### Calculated density and volume per atom for crystals that contain nitrogen

Let's look at 11 crystals that contain nitrogen. We use UPET with PET-OMat-S to calculate their density and volume per atom, and the table sums them up.

```
crystal    structure  density (g/cm³)  volume per atom (Å³)
CaPCN            R3m            1.972                 20.43
SrLiN       P4_2/mmc            3.271                 18.37
ThN        rock salt           11.809                 17.30
Zr2HfN4        I-42d            6.252                 15.82
Ga5InN6           Cm            6.092                 12.44
Zr3N4           R-3m            6.299                 12.42
TiNb3C2N2       P3m1            7.027                 11.18
ZrTi4N5         C2/m            5.756                 10.18
V2CN            R-3m            5.955                  8.92
MnN           I4/mmm            6.830                  8.38
ScB3N4         P-43m            3.495                  7.92
```

Knowing the volume per atom of a crystal here tells us little about its density. To go from mass and volume to density, we divide the mean atomic mass by the volume per atom. In u and Å³, the factor 1.6605 converts this to g/cm³. CaPCN has the largest volume per atom in the table, 20.43 Å³, and ScB3N4 has the smallest, 7.92 Å³.